Calculated net spin moment per atom and surface energy of films with (10-10) faces

The values below are net spin moment per atom and surface energy of 11 films with (10-10) faces, computed with PBEsol as implemented in Quantum ESPRESSO 7.5.

\begin{tabular}{lrrrr}
\hline
crystal & crystal structure & film & net moment per atom (μB) & surface energy (J/m²) \\
\hline
MnFeTe2(10-10) & P-3m1 & 7.0 Å & 1.25 & 0.748 \\
FeNi(10-10) & R-3m & 5.0 Å & 1.80 & 2.657 \\
MnZnSe2(10-10) & P-3m1 & 6.5 Å & 1.22 & 0.458 \\
CoPd(10-10) & NiAs type & 9.2 Å & 1.13 & 1.838 \\
NiCu(10-10) & R-3m & 3.6 Å & 0.27 & 2.361 \\
MnPdTe2(10-10) & P-3m1 & 7.1 Å & 0.94 & 0.521 \\
CrFeTe2(10-10) & P-3m1 & 10.4 Å & 1.05 & 0.807 \\
Ni(10-10) & hcp & 10.6 Å & 0.68 & 2.383 \\
CoNi(10-10) & R-3m & 4.2 Å & 1.27 & 2.780 \\
Fe2Si(10-10) & P-3m1 & 10.1 Å & 1.00 & 2.634 \\
MnSe(10-10) & NiAs type & 6.5 Å & 2.01 & 0.582 \\
\hline
\end{tabular}

The largest net spin moment per atom in the table belongs to MnSe(10-10) (2.01 μB), the smallest to NiCu(10-10) (0.27 μB). In this table, net spin moment per atom and surface energy show no clear relation.